**Density of states near the Fermi level and outward shift of the neighbours of point defects in crystals that contain tin**

Listed are 9 point defects in crystals that contain tin with their density of states near the Fermi level and outward shift of the neighbours, all computed at the r2SCAN level in VASP 6.6.1.

```
crystal,crystal structure,defect,DOS within 0.4 eV of the Fermi level (states/eV per atom),mean outward shift of neighbours (Å)
Si2Sn,P3m1,"Sn vacancy (site 2 of 4), cell of 35 atoms",0.205,-0.671
Si3Ge2Sn2C3,P3m1,"C-on-Si antisite (site 3 of 3), cell of 30 atoms",0.062,-0.298
Ge5Sn,P3m1,"Ge vacancy (site 5 of 5), cell of 23 atoms",0.206,-0.271
Si3GeSnC3,P3m1,"Si-on-Sn antisite, cell of 32 atoms",0.122,-0.200
Au5Sn,R32,"Au vacancy (next to 9 Au and 3 Sn), cell of 23 atoms",0.279,-0.067
Si2Ge3Sn,P3m1,"Si-on-Ge antisite (next to 4 Si), cell of 24 atoms",0.058,-0.033
Si4Ge2SnC3,P3m1,"Si-on-Ge antisite (3-fold site), cell of 30 atoms",0.113,-0.025
SnSb,rock salt,"Sn vacancy, cell of 31 atoms",0.492,0.032
SnGeSiC,P6_3mc,"Sn-on-Si antisite, cell of 32 atoms",0.068,0.198
```

The density of states near the Fermi level is highest for the Sn vacancy in SnSb and lowest for the Si-on-Ge antisite in Si2Ge3Sn, at 0.492 states/eV per atom and 0.058 states/eV per atom. No clear link between outward shift of the neighbours and density of states near the Fermi level appears here. Crystals that contain silicon (6 in the table) average 0.105 states/eV per atom in density of states near the Fermi level, the remaining ones 0.326 states/eV per atom.